**Volume per atom and band gap in crystals that contain selenium**

Here we compare 9 crystals that contain selenium. We calculate their volume per atom and band gap with r2SCAN+rVV10, using the unnamed plane-wave code.

| crystal | structure | volume per atom (Å³) | band gap (eV) |
|---|---|---|---|
| HgSe | P3_221 | 26.1 | 1.04 |
| Se2C | Pna2_1 | 29.2 | 2.42 |
| Zn2In2Se3S | P4/mmm | 20.9 | 0.00 |
| At2H2SeC6S2 | P-1 | 18.3 | 0.00 |
| WMo3SeS7 | P3m1 | 18.4 | 0.61 |
| BeCdTeSe | P3m1 | 25.2 | 1.72 |
| PtWSe4 | P3m1 | 21.7 | 0.00 |
| GeSnSe2 | Pmc2_1 | 25.4 | 0.99 |
| MoSnSeS3 | P3m1 | 21.4 | 0.00 |

- Crystals with a larger volume per atom mostly have a larger band gap as well.
- Compare PtWSe4 and WMo3SeS7. The volume per atom of PtWSe4 is larger, 21.7 Å³ against 18.4 Å³, but its band gap is smaller: 0.00 eV against 0.61 eV.
- The 4 crystals that contain sulfur have a mean band gap of 0.15 eV, while the others average 1.23 eV.